Here are 8 crystals of three elements with their density, mean nearest-neighbour distance and band gap. None of these numbers were measured. They come from r2SCAN+rVV10 calculations run in VASP. Unlike the other values, the mean atomic mass is fixed by the formula alone.

```
crystal            density (g/cm³)  mean nearest-neighbour distance (Å)  band gap (eV)  mean atomic mass (u)
Al5GaP6 (P-4m2)              2.656                                 2.36           1.84                    33
NiAs2O6 (P-31m)              5.836                                 1.86           2.62                    34
PbAs2O6 (P-31m)              6.635                                 1.92           2.91                    50
TaBC2 (P6_3mc)               8.469                                 1.78           0.46                    54
TiCo2Ge (Heusler)            8.134                                 2.51           0.00                    60
LiZnSb (P6_3mc)              5.371                                 2.73           0.78                    65
TaVMo (P3m1)                11.618                                 2.67           0.00                   109
GeBi2I2 (R-3m)               7.240                                 3.06           0.00                   149
```

In most cases, the crystal with the larger mean nearest-neighbour distance also has the higher mean atomic mass. The tendency does not hold for Al5GaP6 and TaBC2. With 2.36 Å against 1.78 Å, Al5GaP6 has the larger mean nearest-neighbour distance, but with 33 u against 54 u, its mean atomic mass is lower. The mean nearest-neighbour distance ranges from 1.78 Å for TaBC2 up to 3.06 Å for GeBi2I2.